### Band gap and maximum zone-centre phonon frequency without LO shift of crystals that contain zinc

We calculate the band gap and maximum zone-centre phonon frequency without LO shift of 16 crystals that contain zinc with PBE+D3, running CP2K, and collect the results in this table. The mean atomic mass does not come from the calculations. It follows directly from the formula.

| crystal | structure | band gap (eV) | mean atomic mass (u) | max. phonon at Γ, no LO shift (cm⁻¹) |
|---|---|---|---|---|
| ZnSiN2 | P3m1 | 0.831 | 30 | 1001.9 |
| ZnGeN2 | R3m | 0.000 | 42 | 732.5 |
| ZnSnN2 | R3m | 0.000 | 53 | 581.3 |
| ZnO | zinc blende | 0.637 | 41 | 368.4 |
| Zn3SeS2 | P3m1 | 1.487 | 57 | 338.5 |
| Zn2Cd2TeS3 | P3m1 | 0.000 | 72 | 334.7 |
| Zn4P2S | P4/mmm | 0.000 | 51 | 314.4 |
| ZnS | zinc blende | 2.091 | 49 | 276.7 |
| ZnAlC | half-Heusler | 0.000 | 35 | 248.1 |
| ZnCdTeSe | P3m1 | 0.679 | 96 | 220.4 |
| ZnSnBr6 | R3 | 1.611 | 83 | 215.4 |
| ZnSe | zinc blende | 1.241 | 72 | 210.6 |
| ZnHgTeSe | R3m | 0.000 | 118 | 174.9 |
| ZnHg2Te3 | I-4m2 | 0.000 | 142 | 171.4 |
| Zn4Bi2S | P4/mmm | 0.000 | 102 | 169.2 |
| ZnPbTe2 | P3m1 | 0.311 | 132 | 167.5 |

In most cases, a crystal whose maximum zone-centre phonon frequency without LO shift is higher has a lower mean atomic mass. The tendency does not hold for ZnSnN2 and ZnAlC. Although ZnSnN2 has a higher maximum zone-centre phonon frequency without LO shift (581.3 cm⁻¹, against 248.1 cm⁻¹ for ZnAlC), its mean atomic mass of 53 u is higher than the 35 u of ZnAlC.

The maximum zone-centre phonon frequency without LO shift of Zn3SeS2 (338.5 cm⁻¹) is higher than that of ZnS (276.7 cm⁻¹), and still the mean atomic mass of Zn3SeS2, 57 u, is higher than the 49 u of ZnS. This pair also runs against the tendency. The mean maximum zone-centre phonon frequency without LO shift is 771.9 cm⁻¹ among the 3 crystals that contain nitrogen and 246.9 cm⁻¹ among the others.